# Crystals of space group P-3m1 compared by degree of spin polarisation near the Fermi level, density and mean nearest-neighbour distance

PBEsol calculations in VASP gave the degree of spin polarisation near the Fermi level, density and mean nearest-neighbour distance listed here for 14 crystals of space group P-3m1. The column of mean atomic mass is taken from the formula alone.

```
crystal     mean atomic mass (u)  degree of spin polarisation (%)  density (g/cm³)  mean nearest-neighbour distance (Å)
ZnCu2SiO4                     36                               19             5.54                                1.851
TiNb2O6                       37                                4             6.20                                2.074
MnFe2                         56                               46             8.63                                2.382
Co3Ni2                        59                               72             9.42                                2.431
TiAl2Co3                      46                               59             6.59                                2.470
CaMn2As2                      60                               10             5.49                                2.474
Co3Pt2                       113                               38            14.95                                2.494
FeCoPd                        74                               64             9.93                                2.520
CoCuPd                        76                               62            10.29                                2.549
Fe2Pt                        102                               69            13.07                                2.587
CrFeTe2                       91                               69             8.14                                2.626
CaMn2Se3                      64                               26             5.11                                2.719
Sr2TiMnTe6                   104                               14             6.04                                2.855
Sr2TiVTe6                    104                               37             5.99                                2.885
```

The highest degree of spin polarisation near the Fermi level belongs to Co3Ni2 (72 %), the lowest to TiNb2O6 (4 %). Crystals with a higher density mostly have a higher degree of spin polarisation near the Fermi level as well. Compare Co3Pt2 and CrFeTe2: the density is 14.95 g/cm³ against 8.14 g/cm³, so higher for Co3Pt2, but the degree of spin polarisation near the Fermi level of Co3Pt2, 38 %, is lower than the 69 % of CrFeTe2. TiNb2O6 and CaMn2Se3 form one more exception, as TiNb2O6 has the higher density of the two (6.20 g/cm³ and 5.11 g/cm³) but a lower degree of spin polarisation near the Fermi level (4 % and 26 %). Averaged over the 4 crystals that contain iron, the degree of spin polarisation near the Fermi level is 62 %, against 34 % for the remainder.